Using PET-OMat-S as implemented in UPET, we computed the formation energy, maximum zone-centre phonon frequency without LO shift and minimum optical phonon frequency of 9 crystals of space group R3m. The table below summarizes these values.

```json
[
  {"crystal": "YSc2In2N5", "formation energy (eV/atom)": -1.0087, "max. phonon at Γ, no LO shift (cm⁻¹)": 597, "min. optical phonon at Γ (cm⁻¹)": 77.1},
  {"crystal": "La2ScAlN4", "formation energy (eV/atom)": -1.1950, "max. phonon at Γ, no LO shift (cm⁻¹)": 568, "min. optical phonon at Γ (cm⁻¹)": -59.7},
  {"crystal": "CaScTlN2", "formation energy (eV/atom)": -0.8224, "max. phonon at Γ, no LO shift (cm⁻¹)": 533, "min. optical phonon at Γ (cm⁻¹)": 92.1},
  {"crystal": "AlSbP2", "formation energy (eV/atom)": -0.0933, "max. phonon at Γ, no LO shift (cm⁻¹)": 464, "min. optical phonon at Γ (cm⁻¹)": 59.2},
  {"crystal": "Cd5TeSe2S2", "formation energy (eV/atom)": -0.5764, "max. phonon at Γ, no LO shift (cm⁻¹)": 268, "min. optical phonon at Γ (cm⁻¹)": 23.3},
  {"crystal": "LiSbTe2", "formation energy (eV/atom)": -0.3454, "max. phonon at Γ, no LO shift (cm⁻¹)": 245, "min. optical phonon at Γ (cm⁻¹)": 42.8},
  {"crystal": "Zn3Hg5Se7S", "formation energy (eV/atom)": -0.3527, "max. phonon at Γ, no LO shift (cm⁻¹)": 245, "min. optical phonon at Γ (cm⁻¹)": 15.8},
  {"crystal": "Zn2Hg6Te6SeS", "formation energy (eV/atom)": -0.2349, "max. phonon at Γ, no LO shift (cm⁻¹)": 243, "min. optical phonon at Γ (cm⁻¹)": 12.4},
  {"crystal": "Mn2NiAuSb2", "formation energy (eV/atom)": -0.0945, "max. phonon at Γ, no LO shift (cm⁻¹)": 223, "min. optical phonon at Γ (cm⁻¹)": 54.9}
]
```

The formation energy and the maximum zone-centre phonon frequency without LO shift largely run against each other, so a higher formation energy mostly comes with a lower maximum zone-centre phonon frequency without LO shift. The trend does not hold for AlSbP2 and LiSbTe2. Although the formation energy of AlSbP2, -0.0933 eV/atom, is higher than that of LiSbTe2, -0.3454 eV/atom, its maximum zone-centre phonon frequency without LO shift is higher, at 464 cm⁻¹ against 245 cm⁻¹. The mean formation energy is -1.0087 eV/atom among the 3 crystals that contain nitrogen and -0.2829 eV/atom among the rest. Among these crystals, AlSbP2 has the highest formation energy at -0.0933 eV/atom, while La2ScAlN4 has the lowest at -1.1950 eV/atom. AlSbP2 and Mn2NiAuSb2 have nearly the same formation energy (-0.0933 eV/atom and -0.0945 eV/atom), but their maximum zone-centre phonon frequency without LO shift differs clearly, at 464 cm⁻¹ and 223 cm⁻¹.

Imaginary phonon frequencies appear in the table as negative values. Where they occur, the structure cannot be regarded as stable in this form.